Results for crystals of two elements: density, volume per atom and band gap

Each of the 8 crystals of two elements in the table was calculated with PBEsol+D3(BJ) in SIESTA, and the columns give the resulting density, volume per atom and band gap.

```
crystal	structure	density (g/cm³)	volume per atom (Å³)	band gap (eV)
SnO2	rutile	6.728	12.40	0.44
CdF2	P3_121	6.608	12.60	1.97
CuCl	wurtzite	4.511	18.22	1.09
SnS2	P6_3mc	4.726	21.41	0.55
In2S3	R-3c	4.951	21.85	0.46
NaBr	rock salt	3.480	24.55	4.36
K2S	antifluorite	1.950	31.29	2.57
InSb	zinc blende	5.776	34.01	0.00
```

Of all entries, SnO2 has the highest density, 6.728 g/cm³, and K2S the lowest, 1.950 g/cm³. Most crystals with a higher density show a smaller band gap, although the pattern is not strict.

CdF2 has a higher density than SnS2 (6.608 g/cm³ against 4.726 g/cm³), yet its band gap is larger: 1.97 eV against 0.55 eV. The 3 crystals that contain sulfur have a mean density of 3.876 g/cm³, the others a mean of 5.421 g/cm³.